Here, 12 films with (001) faces are listed with their work function and maximum atomic spin moment. Each value was computed with LDA in SIESTA 5.4.2. The atomic positions and cells were relaxed with PBE beforehand.

```
crystal          crystal structure                     film  work function (eV)  max. spin moment of an atom (μB)
FeSiO3(001)                   C2/c                    7.5 Å                 5.3                              3.76
Co3Ir2(001)                   Immm                   12.9 Å                 4.9                              1.55
CoAs(001)                     Pnma                    5.9 Å                 5.0                              0.00
Fe2Au3(001)                      –  10 Å, Fe at the surface                 4.0                              3.11
Fe(001)                        bcc                    9.9 Å                 3.8                              3.05
Ni(001)                        fcc                    5.3 Å                 5.0                              0.74
MnS2(001)                     Pa-3                   11.0 Å                 5.1                              3.07
MnB(001)                      Pnma                    6.2 Å                 4.9                              2.48
MnP(001)                      Pnma                    5.8 Å                 5.1                              2.22
Fe2Ni3(001)                   Immm                   12.6 Å                 4.5                              2.68
Ni3Pt(001)                    C2/c                    3.7 Å                 5.3                              0.80
MnFe2CoNi2(001)               P2/m                    6.1 Å                 4.9                              3.14
```

In this table, the maximum atomic spin moment and the work function are not clearly related. The 5 crystals that contain iron have a mean maximum atomic spin moment of 3.15 μB. The other crystals have a mean maximum atomic spin moment of 1.55 μB.